**Results for crystals of three elements: Young's modulus, bulk modulus and maximum zone-centre phonon frequency without LO shift**

For 10 crystals of three elements, the table gives the Young's modulus, bulk modulus and maximum zone-centre phonon frequency without LO shift as we calculate them with PBEsol, using the unnamed code.

```
crystal      structure  Young's modulus (GPa)  bulk modulus (GPa)  max. phonon at Γ, no LO shift (cm⁻¹)
MgCuBi    half-Heusler                   84.6               64.79                                195.97
ZnHg2Te3            C2                   44.1               34.76                                196.87
Sc2GeTe           R-3m                  105.5               73.87                                250.29
NiIrGe          P4/nmm                   92.7              235.67                                291.79
ScNiGe           P-62m                  191.6              136.38                                301.81
CoRuSi2         P4/mmm                  239.6              254.70                                467.41
BaPbO2            R-3m                   42.7               45.69                                495.96
Ca2Ir2O5          Pbam                  175.7              179.85                                669.74
SrCu2N2           P2/m                  133.9               92.39                                696.34
GaBP2             P3m1                  180.1              110.19                                727.00
```

ZnHg2Te3 gives the lowest bulk modulus we find in this table, 34.76 GPa, while CoRuSi2 gives the highest bulk modulus, 254.70 GPa. In most cases, a higher Young's modulus goes with a higher bulk modulus. The tendency does not hold for GaBP2 and NiIrGe. Although GaBP2 has the higher Young's modulus of the two, 180.1 GPa against 92.7 GPa, its bulk modulus of 110.19 GPa is lower than the 235.67 GPa of NiIrGe.